The density and volume per atom shown here for 6 crystals of two elements were obtained by calculation, with RPBE+D3 as the method and VASP as the program. Unlike the other columns, the mean atomic mass needs no calculation beyond the chemical formula.

| crystal | structure | density (g/cm³) | volume per atom (Å³) | mean atomic mass (u) |
|---|---|---|---|---|
| InPd | CsCl type | 10.2 | 18.06 | 111 |
| MnSn2 | I4/mcm | 8.2 | 19.70 | 97 |
| TaS2 | CdI2 type | 6.9 | 19.53 | 82 |
| GaSb | zinc blende | 5.4 | 29.60 | 96 |
| GaAs | zinc blende | 5.1 | 23.40 | 72 |
| CrBr2 | C2/m | 4.2 | 27.73 | 71 |

On the whole, crystals with a higher density have a smaller volume per atom, though there are exceptions. The tendency does not always hold. For MnSn2 the density is 8.2 g/cm³, for TaS2 it is 6.9 g/cm³. The volume per atom of MnSn2 is 19.70 Å³, which is larger than the 19.53 Å³ of TaS2. In MnSn2 the atoms occupy more room than in TaS2, yet MnSn2 is the denser of the two. The heavier average mass of its atoms, 97 u against 82 u, explains this fully, because density is the mean atomic mass over the volume per atom.